**Computed maximum atomic spin moment and gap between filled and empty levels for point defects in crystals that contain chromium**

The table below lists the maximum atomic spin moment and gap between filled and empty levels of 6 point defects in crystals that contain chromium, all calculated with PBE+U in SIESTA 5.4.2. Structure relaxation was done separately, with PBEsol, ahead of the calculations reported here.

```
crystal,crystal structure,defect,max. spin moment of an atom (μB),gap between filled and empty levels (eV)
CrClO,–,"Sn-doped, sheet, cell of 24 atoms",3.0,0.49
MnCr2O4,spinel,"Mn vacancy (site 2 of 2), cell of 27 atoms",4.5,0.00
CrHO2,Cm,"H interstitial, cell of 33 atoms",3.6,1.24
CuCrO2,C2/m,"Pb-doped, cell of 32 atoms",2.8,0.36
Li4CrMoO8,Amm2,"Cr-on-Li antisite (site 2 of 3), cell of 28 atoms",3.1,0.02
SrCrO4,P2_1/c,"Y-doped, cell of 24 atoms",0.8,0.00
```

There is no obvious link between gap between filled and empty levels and maximum atomic spin moment among these crystals.